All values in the table were calculated with MACE-MPA-0+D3(BJ) in MACE 0.3.16 and give the outward shift of the neighbours, defect formation energy and maximum shift of a host atom of 12 arsenic vacancies.

```
crystal       crystal structure                                                                                          defect  mean outward shift of neighbours (Å)  defect formation energy (eV)  max. shift of a host atom (Å)
Li3As                    P6/mmm                                                                    As vacancy, cell of 31 atoms                                 0.023                          3.55                           0.08
Mg2AsI                     P3m1                                                                    As vacancy, cell of 35 atoms                                -0.127                          3.07                           0.47
Mg6BiSbAs2                   C2                                                      As vacancy (site 1 of 2), cell of 29 atoms                                -0.193                          2.75                           0.43
Al4In4Sb5As3                R3m                                                      As vacancy (site 2 of 3), cell of 47 atoms                                -0.206                          3.21                           0.85
Si3As2O9                 P6_3/m                                                                    As vacancy, cell of 27 atoms                                -0.207                          7.84                           0.28
AlGa5As3P3                 Pmm2                                                      As vacancy (site 3 of 3), cell of 23 atoms                                -0.217                          2.68                           0.96
Al2GaAs2P                  P3m1  As vacancy (next to 3 Al and 1 Ga), +1.5% biaxial strain in the (0001) plane, cell of 23 atoms                                -0.297                          3.41                           0.66
In4AsPN2                  I-42m                                                                    As vacancy, cell of 31 atoms                                -0.381                          1.24                           0.39
GaInAsP                      Cm                                                      As vacancy (site 3 of 3), cell of 23 atoms                                -0.437                          1.82                           0.63
Ga3In4As7                   R3m                                                      As vacancy (site 4 of 7), cell of 41 atoms                                -0.450                          2.26                           1.13
In3SbAs2                   P3m1                                                      As vacancy (site 1 of 2), cell of 23 atoms                                -0.474                          1.44                           1.30
AlIn6As5P2                   Cm                                                      As vacancy (site 4 of 5), cell of 27 atoms                                -0.512                          1.81                           0.65
```

Where the defect formation energy is higher, the outward shift of the neighbours is mostly larger as well. Compared with the As vacancy in Mg2AsI, the As vacancy in Si3As2O9 has the higher defect formation energy (7.84 eV against 3.07 eV), yet its outward shift of the neighbours is smaller, at -0.207 Å against -0.127 Å. Of all entries, the As vacancy in Li3As has the largest outward shift of the neighbours and the As vacancy in AlIn6As5P2 the smallest outward shift of the neighbours, with 0.023 Å and -0.512 Å. The defects considered are neutral, and the pure elements serve as the reservoirs for exchanged atoms.